## Results: minimum optical phonon frequency, maximum zone-centre phonon frequency without LO shift and mean nearest-neighbour distance for crystals that contain hafnium

For 13 crystals that contain hafnium I calculated the minimum optical phonon frequency, maximum zone-centre phonon frequency without LO shift and mean nearest-neighbour distance with PBEsol, using VASP 6.6.1. The results are in the table.

| crystal | structure | min. optical phonon at Γ (cm⁻¹) | max. phonon at Γ, no LO shift (cm⁻¹) | mean nearest-neighbour distance (Å) |
|---|---|---|---|---|
| HfCo2 | cubic Laves | 109 | 326.74 | 2.53 |
| HfNbB2 | R-3m | 187 | 626.21 | 2.32 |
| Hf2Al3Rh | R-3m | 106 | 480.82 | 2.70 |
| HfGeN2O | I4mm | 145 | 864.57 | 1.89 |
| BaHf2SnO6 | P4/mmm | -131 | 771.45 | 2.23 |
| Hf2Rh | I4/mcm | 73 | 223.09 | 2.75 |
| HfGe2SnO6 | P4/mmm | -233 | 825.60 | 2.17 |
| ZrHfN2 | C2/m | 141 | 657.34 | 2.25 |
| Mg2HfTiO6 | Fm-3m | -307 | 939.32 | 2.09 |
| HfTi3O8 | C222 | 93 | 833.11 | 1.94 |
| Hf2GeN4 | R3m | -72 | 828.50 | 1.97 |
| HfWCN | P3m1 | 127 | 726.89 | 2.20 |
| Hf2TiTaN4 | I-4m2 | 123 | 580.88 | 2.19 |

The mean nearest-neighbour distance ranges from 1.89 Å for HfGeN2O to 2.75 Å for Hf2Rh. On the whole, the maximum zone-centre phonon frequency without LO shift is lower where the mean nearest-neighbour distance is larger. I note BaHf2SnO6 against Hf2TiTaN4 as an exception: the mean nearest-neighbour distance is 2.23 Å vs. 2.19 Å, so the mean nearest-neighbour distance of BaHf2SnO6 is larger, while its maximum zone-centre phonon frequency without LO shift, 771.45 cm⁻¹, is higher than the 580.88 cm⁻¹ I get for Hf2TiTaN4. I see the same break in the pattern for Mg2HfTiO6 compared with HfTi3O8. Mg2HfTiO6 has a larger mean nearest-neighbour distance, 2.09 Å to 1.94 Å, while its maximum zone-centre phonon frequency without LO shift (939.32 cm⁻¹) is higher than that of HfTi3O8 (833.11 cm⁻¹).

Where the table shows a phonon frequency below zero, the frequency is in fact imaginary, so the structure would not stay in this form.